### Crystals of three elements: band gaps

For 11 crystals of three elements, the band gaps were computed with HSE12s, using VASP 6.6.1. The results are given in the table. The crystal structures had been relaxed with HSE06+D3 before these calculations. The mean atomic mass is included for reference. It is fixed by the formula, not computed.

| crystal | structure | band gap (eV) | mean atomic mass (u) |
|---|---|---|---|
| SiH3F | P2_1/c | 7.8 | 10.02 |
| GeH3F | P2_1/c | 7.2 | 18.93 |
| PbH3F | Pnma | 5.7 | 45.84 |
| GeSeS | Pc | 2.8 | 61.22 |
| GeSeS | P2_1/c | 2.8 | 61.22 |
| Mg2Al2Se5 | P-3m1 | 2.3 | 55.27 |
| Ca2Al2Se5 | P-3m1 | 1.8 | 58.78 |
| Al2Cd2Se5 | P-3m1 | 1.4 | 74.85 |
| Zn2Al2Se5 | P-3m1 | 1.3 | 64.40 |
| SiSeS | P2/m | 1.2 | 46.37 |
| As2Te2S | R-3m | 1.0 | 87.42 |

- The band gap is largest for SiH3F (7.8 eV) and smallest for As2Te2S (1.0 eV).
- Crystals with a larger band gap mostly have a lower mean atomic mass, though this is a tendency and not a strict rule.
- The trend does not hold for GeSeS (Pc) and SiSeS. The band gap is 2.8 eV for GeSeS (Pc) and 1.2 eV for SiSeS, while the mean atomic mass is 61.22 u and 46.37 u respectively, so the mean atomic mass of GeSeS (Pc) is higher.
- The 3 crystals that contain fluorine have a mean band gap of 6.9 eV, compared with 1.8 eV for the others.